Values of gap between filled and empty levels, maximum shift of a host atom and outward shift of the neighbours across point defects in crystals that contain oxygen

The table below holds the gap between filled and empty levels, maximum shift of a host atom and outward shift of the neighbours of 14 point defects in crystals that contain oxygen, obtained from PBEsol calculations performed in VASP.

```
crystal        crystal structure                                                                         defect  gap between filled and empty levels (eV)  max. shift of a host atom (Å)  mean outward shift of neighbours (Å)
MgZnCd2O4                     Pm                                     Cd vacancy (site 1 of 2), cell of 31 atoms                                     0.000                            0.5                                  0.20
InFe3O6                       R3                                     Fe vacancy (site 2 of 3), cell of 39 atoms                                     0.215                            0.3                                  0.19
Zn2CdO3                       Cm                              Cd-on-Zn antisite (site 2 of 4), cell of 36 atoms                                     0.109                            0.2                                  0.19
Si2GeSnO8                   Cmm2                              Ge-on-Si antisite (site 1 of 2), cell of 24 atoms                                     2.347                            0.1                                  0.07
La5YO9                        Cm                                      O vacancy (site 5 of 9), cell of 29 atoms                                     0.383                            0.1                                  0.06
KTaO3           cubic perovskite                                                    K vacancy, cell of 34 atoms                                     0.000                            0.0                                  0.03
MgZnO2                    P4/mmm  Mg-on-Zn antisite, −0.75% biaxial strain in the (001) plane, cell of 32 atoms                                     1.826                            0.0                                 −0.02
Zr2HfSiO8                    I-4                              Si-on-Zr antisite (8-fold site), cell of 24 atoms                                     3.211                            0.9                                 −0.07
SiGe2SnO8                   Immm                      O vacancy (next to 1 Ge, 1 Si and 1 Sn), cell of 35 atoms                                     1.756                            0.5                                 −0.07
ZnAl2O4                   spinel                                                    O vacancy, cell of 27 atoms                                     2.508                            0.5                                 −0.09
ScAlIn2O6                     R3                                            Al-on-Sc antisite, cell of 40 atoms                                     2.401                            0.1                                 −0.12
NaAl3H6Se2O14               R-3m                                      O vacancy (2-fold site), cell of 25 atoms                                     3.344                            0.3                                 −0.14
AlInCu2O4                   R-3m                                            Al-on-In antisite, cell of 32 atoms                                     0.885                            0.2                                 −0.19
SiO2                          C2                                      O vacancy (site 5 of 5), cell of 35 atoms                                     4.648                            0.2                                 −0.23
```

A larger outward shift of the neighbours mostly goes with a smaller gap between filled and empty levels. The trend does not hold for the Si-on-Zr antisite in Zr2HfSiO8 and the Al-on-In antisite in AlInCu2O4. Although the outward shift of the neighbours of the Si-on-Zr antisite in Zr2HfSiO8 is larger (−0.07 Å versus −0.19 Å), its gap between filled and empty levels, 3.211 eV, is larger than that of the Al-on-In antisite in AlInCu2O4, 0.885 eV.